# Results for point defects in crystals that contain arsenic: outward shift of the neighbours and defect formation energy

All values in the table come from LDA calculations in CP2K, and they cover the outward shift of the neighbours and defect formation energy of 11 point defects in crystals that contain arsenic.

```
crystal,crystal structure,defect,mean outward shift of neighbours (Å),defect formation energy (eV)
AlGa2SbAs2,Imm2,"Al vacancy, cell of 29 atoms",-0.338,2.47
Al2Ga5As6P,R3m,"As vacancy (site 1 of 6), cell of 41 atoms",-0.240,3.28
AlAs,zinc blende,"As vacancy, cell of 53 atoms",-0.208,3.96
As,R-3m,"As vacancy, cell of 31 atoms",-0.133,1.61
NaFeAs,P4/nmm,"Fe vacancy, cell of 23 atoms",-0.083,0.73
FeSbAs,Pmn2_1,"Fe vacancy, cell of 23 atoms",-0.027,1.52
Sc2ZrAs2Se2,Pmmm,"Se-on-As antisite (4-fold site), cell of 28 atoms",0.013,-1.45
GaIn4AsP4,R3m,"As-on-P antisite (site 1 of 4), cell of 30 atoms",0.061,0.09
Al2AsP,P-4m2,"Al-on-As antisite, cell of 32 atoms",0.085,3.96
AlInAs2,P-4m2,"As-on-Al antisite, +2% biaxial strain in the (001) plane, cell of 32 atoms",0.123,2.09
Al2GaAs3,P3m1,"As-on-Ga antisite, cell of 24 atoms",0.128,2.04
```

The As-on-Ga antisite in Al2GaAs3 has the largest outward shift of the neighbours in the table, at 0.128 Å, and the Al vacancy in AlGa2SbAs2 the smallest, at -0.338 Å. No clear link shows up between the defect formation energy and the outward shift of the neighbours in this set. The defect energies are for neutral defects, with atoms exchanged with the pure elements.